# Point defects in crystals that contain gallium: calculated maximum shift of a host atom and defect formation energy

Below, 11 point defects in crystals that contain gallium are listed together with their maximum shift of a host atom and defect formation energy, which were obtained from PET-OMat-S calculations in UPET.

```
crystal,crystal structure,defect,max. shift of a host atom (Å),defect formation energy (eV)
Al5GaN6,Cm,"Al interstitial, cell of 25 atoms",1.9,6.834
Al3GaO6,Pm,"Ga interstitial, cell of 31 atoms",1.5,6.544
GaInP2,R3m,"In vacancy, cell of 27 atoms",0.4,3.696
AlGaInP3,P3m1,"Ga-on-P antisite (next to 1 Al and 3 Ga), cell of 24 atoms",0.1,2.408
GaAl3N4,Pmc2_1,"H interstitial, cell of 33 atoms",0.2,2.180
Y2AlGa2InN6,P1,"N vacancy (site 4 of 6), cell of 35 atoms",0.2,2.060
GaMoAs,Fmm2,"Mo-on-As antisite, +0.8% biaxial strain in the (110) plane, cell of 27 atoms",0.0,1.733
GaInAs2,P3m1,"As-on-In antisite, cell of 36 atoms",0.1,1.331
Al6GaBN8,P-42m,"H interstitial, cell of 33 atoms",0.6,0.717
Al2Ga3Sb5,Cm,"Al-on-Ga antisite (site 3 of 3), cell of 30 atoms",0.0,-0.008
GaInSb2,P-4m2,"Ga-on-In antisite, cell of 32 atoms",0.1,-0.060
```

The lowest defect formation energy was calculated for the Ga-on-In antisite in GaInSb2 and the highest for the Al interstitial in Al5GaN6, with values of −0.060 eV and 6.834 eV respectively. A tendency is seen for the defect formation energy to rise with the maximum shift of a host atom: a larger maximum shift of a host atom mostly goes with a higher defect formation energy. One exception is given by the H interstitial in Al6GaBN8, whose maximum shift of a host atom (0.6 Å) is larger than that of the Ga-on-P antisite in AlGaInP3 (0.1 Å) while its defect formation energy (0.717 eV) is lower than that of the Ga-on-P antisite in AlGaInP3 (2.408 eV).

The energies listed are those of neutral defects, with the atoms added or removed taken from or given to the pure elements.